Calculations with r2SCAN+rVV10 in the unnamed code gave the distance to the site's neighbours, change in volume per atom and density of states near the Fermi level of the 10 point defects in crystals that contain nitrogen listed here.

```
crystal     crystal structure                      defect  mean distance to neighbours (Å)  change in volume (%)  DOS within 0.4 eV of the Fermi level (states/eV per atom)
Al5GaAs3N3               P3m1                       5% Hg                            2.433                  1.36                                                      0.077
HfTi2N3                  P2/m   S-doped, cell of 24 atoms                            2.371                  4.60                                                      0.395
Ti7C3N4                   R3m                     8.33% S                            2.361                  2.75                                                      0.312
WN                    WC type  Rh-doped, cell of 36 atoms                            2.351                  0.49                                                      0.427
ZrN                 rock salt   B-doped, cell of 32 atoms                            2.298                  1.24                                                      0.309
Hf3ZnN                   Cmcm   C-doped, cell of 30 atoms                            2.255                  0.60                                                      0.536
Zr2Hf2TiN5                R3m  Sn-doped, cell of 40 atoms                            2.223                  0.81                                                      0.329
Ti2AlN               P6_3/mmc   F-doped, cell of 32 atoms                            2.215                  0.50                                                      0.443
W2N3                 P6_3/mmc  Nb-doped, cell of 40 atoms                            2.162                  0.36                                                      0.354
Sc4InN3              P6_3/mmc  Ta-doped, cell of 48 atoms                            2.094                 -0.69                                                      0.245
```

The largest distance to the site's neighbours was calculated for Al5GaAs3N3 with 5% Hg, at 2.433 Å, and the smallest distance to the site's neighbours for Ta-doped Sc4InN3, at 2.094 Å. Crystals with a larger distance to the site's neighbours tended to have a larger change in volume per atom as well. Compared with Sn-doped Zr2Hf2TiN5, Rh-doped WN had a larger distance to the site's neighbours, 2.351 Å against 2.223 Å, but a smaller change in volume per atom, 0.49 % against 0.81 %, contrary to the tendency.